The following 9 crystals of space group R32 that contain oxygen are listed with their density and maximum zone-centre phonon frequency without LO shift, as calculated with MACE-MPA-0+D3(BJ) in the program MACE 0.3.16. Unlike the other columns, the mean atomic mass is not calculated but taken from the formula of each crystal.

| crystal | density (g/cm³) | mean atomic mass (u) | max. phonon at Γ, no LO shift (cm⁻¹) |
|---|---|---|---|
| YSc3B4O12 | 3.5 | 23.0 | 1237.26 |
| SrTiAl2O6 | 4.7 | 28.5 | 818.96 |
| Y2TiSnO6 | 5.0 | 44.0 | 644.48 |
| MgAl2SnO6 | 5.0 | 29.3 | 729.03 |
| MgHfAl2O6 | 6.2 | 35.3 | 764.82 |
| BaSc2HfO6 | 6.3 | 50.2 | 727.71 |
| GeSnO3 | 6.3 | 47.9 | 566.33 |
| LuYO3 | 7.4 | 62.4 | 588.08 |
| PbGeO3 | 8.3 | 65.6 | 648.57 |

Among these crystals, the maximum zone-centre phonon frequency without LO shift is highest for YSc3B4O12 and lowest for GeSnO3, at 1237.26 cm⁻¹ and 566.33 cm⁻¹ respectively. The maximum zone-centre phonon frequency without LO shift and the mean atomic mass broadly move in opposite directions: where the maximum zone-centre phonon frequency without LO shift is higher, the mean atomic mass is mostly lower. The trend does not hold everywhere. Compared with GeSnO3, PbGeO3 has a higher maximum zone-centre phonon frequency without LO shift (648.57 cm⁻¹ against 566.33 cm⁻¹), but its mean atomic mass is higher (65.6 u against 47.9 u). With 729.03 cm⁻¹ and 727.71 cm⁻¹, MgAl2SnO6 and BaSc2HfO6 are nearly matched in maximum zone-centre phonon frequency without LO shift. In mean atomic mass, however, they differ clearly: 29.3 u for MgAl2SnO6 and 50.2 u for BaSc2HfO6. Some of the crystals considered here exist only on paper, and calculations like these do not show whether all of them can be made.